# Films that contain aluminium: calculated minimum direct gap, ionisation energy and electron affinity

The minimum direct gap, ionisation energy and electron affinity shown here for 11 films that contain aluminium were obtained by calculation, with PBE as the method and SIESTA as the program. For the structures themselves we relied on a previous relaxation with r2SCAN.

| crystal | crystal structure | film | minimum direct gap (eV) | ionisation energy (eV) | electron affinity (eV) |
|---|---|---|---|---|---|
| AlGaO3(010) | Cc | 11.2 Å | 3.144 | 7.009 | 3.9 |
| LaScAl2O6(100) | Imm2 | 8.0 Å | 3.059 | 6.070 | 3.0 |
| AlAs(110) | zinc blende | 14.1 Å | 1.407 | 5.211 | 4.3 |
| Al2AsP(110) | Pmn2_1 | 6.8 Å | 1.899 | 5.427 | 3.6 |
| AlGa2Sb2As(11-20) | P3m1 | 6.4 Å | 0.420 | 4.751 | 4.5 |
| AlIn2SbAs2(010) | Imm2 | 8.6 Å | 0.829 | 4.551 | 3.7 |
| Al4GaSb4As(010) | Cm | 6.5 Å | 0.423 | 4.830 | 4.6 |
| ScAlO3(11-20) | R3c | 5.1 Å | 3.573 | 6.287 | 2.7 |
| AlInP2(11-20) | R3m | 9.9 Å | 1.339 | 5.303 | 4.2 |
| AlGaIn4As6(010) | Cm | 12.6 Å | 0.825 | 4.756 | 3.9 |
| AlBN2(010) | Cm | 5.3 Å | 1.948 | 4.951 | 3.0 |

The minimum direct gap and the ionisation energy tend to move together. A larger minimum direct gap usually comes with a higher ionisation energy, but not in every case. The tendency does not always hold. For AlIn2SbAs2(010) the minimum direct gap is 0.829 eV, for Al4GaSb4As(010) it is 0.423 eV. The ionisation energy of AlIn2SbAs2(010) is 4.551 eV, which is lower than the 4.830 eV of Al4GaSb4As(010). A second exception concerns AlBN2(010) and AlInP2(11-20). AlBN2(010) has the larger minimum direct gap, 1.948 eV against 1.339 eV, yet its ionisation energy is lower than that of AlInP2(11-20), 4.951 eV against 5.303 eV.